### A table of mean nearest-neighbour distance, layer spacing and band gap for sheets that contain oxygen

For each of 19 sheets that contain oxygen, we calculated the mean nearest-neighbour distance, layer spacing and band gap with LDA, using CP2K, and the results are collected in the table below.

| crystal | form | mean nearest-neighbour distance (Å) | layer spacing (Å) | band gap (eV) |
|---|---|---|---|---|
| ZnSn3O4 | 3 layers | 2.09 | 4.67 | 0.70 |
| TiBrO | 2 layers | 2.18 | 7.71 | 0.00 |
| Ge3Sb2O9 | 2 layers | 1.76 | 4.68 | 3.46 |
| AlClO | 2 layers | 1.99 | 7.62 | 5.90 |
| CrBrO | 2 layers | 2.10 | 8.08 | 0.27 |
| SnO | 3 layers | 2.21 | 4.69 | 0.29 |
| CdSn3O4 | 2 layers | 2.16 | 4.55 | 0.35 |
| SnPbO2 | 4 layers | 2.23 | 4.77 | 0.51 |
| Tl2O | 3 layers | 2.50 | 6.22 | 0.57 |
| CdBiClO2 | 2 layers | 2.22 | 5.83 | 2.95 |
| ZnPbO2 | 2 layers | 2.11 | 12.99 | 0.00 |
| CuSnO2 | 4 layers | 2.00 | 4.13 | 0.00 |
| BiClO | 2 layers | 2.55 | 7.24 | 2.41 |
| PbO | 2 layers | 2.19 | 5.79 | 2.26 |
| SnO2 | 2 layers | 2.08 | 4.19 | 2.15 |
| LaIO | 2 layers | 2.72 | 8.96 | 3.64 |
| MoSO | 2 layers | 2.23 | 7.74 | 0.00 |
| Si2CO2 | 2 layers | 1.70 | 6.03 | 2.69 |
| LaBiS2O | 2 layers | 2.50 | 13.74 | 0.59 |

If we separate out the 3 crystals that contain chlorine, their band gap averages 3.75 eV, against 1.09 eV for the others. There is no obvious tendency connecting band gap and mean nearest-neighbour distance in this table, so one cannot be used to guess the other.